## Calculated band gap, minimum optical phonon frequency and mean nearest-neighbour distance of crystals of space group I-4

This table gives 9 crystals of space group I-4 and their band gap, minimum optical phonon frequency and mean nearest-neighbour distance. All values come from r2SCAN calculations run in the unnamed code.

\begin{tabular}{lrrr}
\hline
crystal & band gap (eV) & min. optical phonon at Γ (cm⁻¹) & mean nearest-neighbour distance (Å) \\
\hline
Ba2SiGeN4 & 2.8 & 109.60 & 2.030 \\
MgCdPb2N4 & 0.0 & 95.64 & 2.143 \\
MgCdPb2P4 & 0.3 & 55.80 & 2.568 \\
MgCdSn2P4 & 1.3 & 72.53 & 2.531 \\
GeSn5N8 & 0.7 & 84.38 & 1.973 \\
LiIn2AgS4 & 1.7 & 52.21 & 2.469 \\
MgCdGe2P4 & 1.8 & 82.57 & 2.388 \\
AlGaS5 & 2.3 & -69.94 & 2.305 \\
AlGaCu2S4 & 1.7 & 83.02 & 2.278 \\
\hline
\end{tabular}

Among these crystals, the minimum optical phonon frequency is highest for Ba2SiGeN4 and lowest for AlGaS5. The values are 109.60 cm⁻¹ and −69.94 cm⁻¹. The table shows a tendency. The larger the mean nearest-neighbour distance, the lower the minimum optical phonon frequency, in most cases.

MgCdSn2P4 goes against this tendency when set beside AlGaS5. Its mean nearest-neighbour distance is larger (2.531 Å against 2.305 Å). Its minimum optical phonon frequency is higher (72.53 cm⁻¹ against −69.94 cm⁻¹). The 3 crystals that contain sulfur have a mean minimum optical phonon frequency of 21.76 cm⁻¹. The others have a mean of 83.42 cm⁻¹. An imaginary phonon frequency appears in the table as a negative value. Where one occurs, the structure is not stable in its present form.